**Calculated shear modulus and formation energy of crystals of three elements**

We begin with a table of 10 crystals of three elements and their shear modulus and formation energy. The values come from calculations with SevenNet-0, carried out in SevenNet.

| crystal | structure | shear modulus (GPa) | formation energy (eV/atom) |
|---|---|---|---|
| Hf4NbC5 | R-3m | 146.8 | -0.9229 |
| ZrTaSi4 | Pmma | 52.0 | -0.5371 |
| FeCoNi2 | Pmmm | 51.0 | -0.0124 |
| Re2SiGe | P2_1 | 30.8 | -0.1123 |
| In2Co3Bi2 | C2/m | 29.7 | 0.0723 |
| TaCdSe2 | P-6m2 | 22.0 | -0.6257 |
| MgZnSe2 | Cm | 19.5 | -0.9745 |
| Na3I2Cl | P-3m1 | 8.8 | -1.5317 |
| Ge2Se3S | C2 | 8.2 | -0.2872 |
| Ga2AuPb2 | Aea2 | 5.2 | -0.0656 |

The shear modulus of Hf4NbC5, 146.8 GPa, is the highest in the table, while that of Ga2AuPb2, 5.2 GPa, is the lowest. No clear connection between the shear modulus and the formation energy can be seen among the crystals listed.